Computed basal-plane lattice thermal conductivity at 300 K, band gap and volume per atom for crystals of space group P3m1

For 12 crystals of space group P3m1, the basal-plane lattice thermal conductivity at 300 K, band gap and volume per atom were calculated with r2SCAN. The calculations were performed with VASP 6.6.1, and the results are collected in the table.

```
crystal	basal-plane lattice thermal conductivity at 300 K (W/(m K))	band gap (eV)	volume per atom (Å³)
Zn2BeTeSe2	18.62	1.87	22.69
Al3Ga3AsP5	56.23	1.60	20.76
MgCd2Te3	5.74	1.58	34.73
AlGa2As2P	41.51	1.54	21.95
ZnBeHgS3	3.13	1.32	19.70
MgZnHgS3	2.93	1.28	22.65
MgZn2TeSe2	8.37	1.00	25.94
MgCd2O3	15.72	0.66	14.86
AlIn2Sb3	14.73	0.55	33.22
Al3Ga3Sb5As	28.38	0.37	28.07
Zn2CdTeSe2	4.63	0.30	26.60
Ga2InSbAs2	12.45	0.00	26.78
```

- The band gap does not follow the basal-plane lattice thermal conductivity at 300 K in any clear way for these crystals.
- When the crystals are divided according to whether they contain aluminium, the mean basal-plane lattice thermal conductivity at 300 K is 35.21 W/(m K) for the 4 that do and 8.95 W/(m K) for those that do not.
- The basal-plane lattice thermal conductivity at 300 K is highest for Al3Ga3AsP5 (56.23 W/(m K)) and lowest for MgZnHgS3 (2.93 W/(m K)).

No conclusion about the synthesis of all of these crystals can be drawn from calculations of this type, and some of them have been described only on paper.